**A computational survey of ionisation energy, electron affinity, band gap and surface energy in films that contain indium**

For 10 films that contain indium, the table lists the ionisation energy, electron affinity, band gap and surface energy as computed with PBE. I ran all calculations in Quantum ESPRESSO.

```
crystal,crystal structure,film,ionisation energy (eV),electron affinity (eV),band gap (eV),surface energy (J/m²)
LuInO3(100),C2/m,17.5 Å,6.3,4.190,2.06,1.02
ScInCdO4(11-20),R3m,3.5 Å,6.0,4.152,1.85,0.75
InN(110),zinc blende,3.6 Å,5.5,4.309,1.15,1.05
InAlN2(100),Pna2_1,5.8 Å,5.3,4.120,1.22,1.44
InSbTe3(010),Cc,8.2 Å,5.3,4.361,0.93,0.10
GaIn4As3P2(100),Imm2,4.2 Å,5.1,3.856,1.29,0.41
In2AsP(110),I-42d,6.4 Å,5.1,4.420,0.63,0.55
InAuTe2(11-20),R3m,9.3 Å,5.0,4.245,0.79,0.12
Ga2In3As4P(100),Imm2,8.4 Å,4.9,4.037,0.88,0.48
SrIn2SbP(11-20),P6_3mc,8.8 Å,3.7,3.415,0.28,0.52
```

As a rule, though not without exceptions, the crystals with a higher ionisation energy are also those whose band gap is larger. Compare InN(110) and GaIn4As3P2(100). The ionisation energy of InN(110) is higher (5.5 eV against 5.1 eV), but its band gap is smaller (1.15 eV against 1.29 eV), contrary to the tendency.

Likewise, the ionisation energy of In2AsP(110) (5.1 eV) is higher than that of Ga2In3As4P(100) (4.9 eV), while the band gap of In2AsP(110) (0.63 eV) is smaller than that of Ga2In3As4P(100) (0.88 eV). I find a mean band gap of 0.77 eV for the 4 crystals that contain phosphorus, and of 1.33 eV for all others. I find the largest band gap for LuInO3(100) and the smallest for SrIn2SbP(11-20), at 2.06 eV and 0.28 eV respectively.